### Calculated band gap and volume per atom of crystals of space group P6_3/mmc

We calculated the band gap and volume per atom of 6 crystals of space group P6_3/mmc with r2SCAN in the unnamed plane-wave code and give the results in the table. The mean atomic mass is read off the formula, so it does not depend on the calculations.

| crystal | band gap (eV) | mean atomic mass (u) | volume per atom (Å³) |
|---|---|---|---|
| Hf | 0.00 | 178.49 | 22.5 |
| PbTe | 1.38 | 167.40 | 43.0 |
| PbSe | 1.48 | 143.09 | 36.0 |
| PbS | 1.73 | 119.63 | 32.4 |
| Br | 0.00 | 79.90 | 28.3 |
| B2P | 0.00 | 17.53 | 9.3 |

Down the group, the band gap drops step by step: PbS 1.73 eV, PbSe 1.48 eV, PbTe 1.38 eV. On the whole, the volume per atom rises with the band gap: where the band gap is larger, the volume per atom tends to be larger too.

PbS and PbTe go the other way. Although the band gap of PbS is larger (1.73 eV versus 1.38 eV), its volume per atom of 32.4 Å³ is smaller than the 43.0 Å³ found for PbTe. Taking only the 3 crystals that contain lead, the mean band gap comes to 1.53 eV, against 0.00 eV for the remaining ones.